Below are work function and density of states near the Fermi level for 15 films with (010) faces. Every value comes from PBE calculations done in SIESTA. No relaxation was part of these runs. The structures had already been relaxed with PBEsol.

| crystal | crystal structure | film | work function (eV) | DOS within 0.2 eV of the Fermi level (states/eV per atom) |
|---|---|---|---|---|
| Ti5VC6(010) | C2/m | 9.0 Å | 3.33 | 0.43 |
| TaNb2WO8(010) | Cmm2 | 7.0 Å | 4.74 | 0.49 |
| CoNiSi2(010) | Pmc2_1 | 11.5 Å | 3.90 | 0.49 |
| Ni2SiGe(010) | Pmc2_1 | 11.2 Å | 4.10 | 0.50 |
| PdSi(010) | Pnma | 3.5 Å | 4.54 | 0.50 |
| CuSe2(010) | Pnnm | 6.1 Å | 5.10 | 0.52 |
| CoNiB2(010) | Amm2 | 8.6 Å | 4.78 | 0.52 |
| Ca2ZnAg(010) | Amm2 | 4.0 Å | 1.88 | 0.60 |
| PtRhO4(010) | Cmmm | 12.8 Å | 6.55 | 0.61 |
| IrTe2(010) | C2/m | 4.0 Å | 4.38 | 0.63 |
| Ta2AsP(010) | Imm2 | 8.5 Å | 4.44 | 0.65 |
| HfTiSi2(010) | Pmc2_1 | 10.2 Å | 3.64 | 0.68 |
| TiMo2(010) | P2_1/m | 11.0 Å | 4.08 | 1.00 |
| TaNb(010) | Cmmm | 7.0 Å | 4.25 | 1.30 |
| VPt2(010) | Immm | 5.7 Å | 4.31 | 1.40 |

Looking down the work function column, the values run from 1.88 eV for Ca2ZnAg(010) to 6.55 eV for PtRhO4(010). No clear relation between work function and density of states near the Fermi level shows up in this table. Similar work function does not mean similar density of states near the Fermi level here. Ni2SiGe(010) (4.10 eV) and TiMo2(010) (4.08 eV) reach 0.50 states/eV per atom and 1.00 states/eV per atom respectively.